**Effective electron mass and lattice parameter a of crystals with the spinel structure**

This section looks at 8 crystals with the spinel structure. For each of them, the effective electron mass and lattice parameter a were calculated with PBEsol, using Quantum ESPRESSO 7.5.

| crystal | electron mass (mₑ) | a (Å) |
|---|---|---|
| CaCo2O4 | 1.419 | 8.3841 |
| MgRh2O4 | 0.579 | 8.5358 |
| MgSc2O4 | 0.864 | 8.7212 |
| MgCo2S4 | 0.618 | 9.6648 |
| MgSc2S4 | 0.512 | 10.5747 |
| ZnIn2S4 | 0.121 | 10.5747 |
| MgAl2Se4 | 0.358 | 10.7321 |
| MgSc2Se4 | 0.427 | 11.0879 |

The largest lattice parameter a is found for MgSc2Se4 and the smallest for CaCo2O4, with values of 11.0879 Å and 8.3841 Å. The effective electron mass and the lattice parameter a tend to move in opposite directions, so a larger effective electron mass usually comes with a smaller lattice parameter a. MgSc2Se4 and ZnIn2S4 go against this tendency. MgSc2Se4 has the larger effective electron mass of the two (0.427 mₑ against 0.121 mₑ), but its lattice parameter a (11.0879 Å) is larger than that of ZnIn2S4 (10.5747 Å). The series MgSc2O4 8.7212 Å, MgSc2S4 10.5747 Å, MgSc2Se4 11.0879 Å changes only one element, which moves down a group of the periodic table. The lattice parameter a increases at each step. For the crystals that contain oxygen, 3 in total, the mean lattice parameter a is 8.5470 Å. For the rest it is 10.5268 Å.